## Maximum atomic spin moment and defect formation energy for a set of point defects in crystals that contain aluminium

For this exercise I calculated the maximum atomic spin moment and defect formation energy of 6 point defects in crystals that contain aluminium with r2SCAN, running VASP, and collected the results in the table below.

\begin{tabular}{lrrrr}
\hline
crystal & crystal structure & defect & max. spin moment of an atom (μB) & defect formation energy (eV) \\
\hline
Al4GaInN6 & Cm & Al vacancy (site 3 of 4), cell of 23 atoms & 0.5 & 9.22 \\
Ga3AlN4 & P3m1 & Ga vacancy (site 2 of 3), cell of 31 atoms & 0.6 & 7.13 \\
Al5As2P3 & I-4m2 & As vacancy, cell of 49 atoms & 0.0 & 4.28 \\
AlN & wurtzite & H interstitial, cell of 49 atoms & 0.3 & 2.97 \\
GaAlAs2 & R3m & As-on-Ga antisite (site 2 of 2), cell of 32 atoms & 0.0 & 2.41 \\
Al2CoRh & P4/mmm & Rh-on-Co antisite, cell of 32 atoms & 0.6 & -1.11 \\
\hline
\end{tabular}

Sorting the table by defect formation energy does not bring the maximum atomic spin moment values into any recognizable order. The 3 crystals that contain nitrogen have a mean maximum atomic spin moment of 0.5 μB. For the others the mean is 0.2 μB. For the defect energies, the defects are neutral and any atom added or removed is exchanged with its pure element.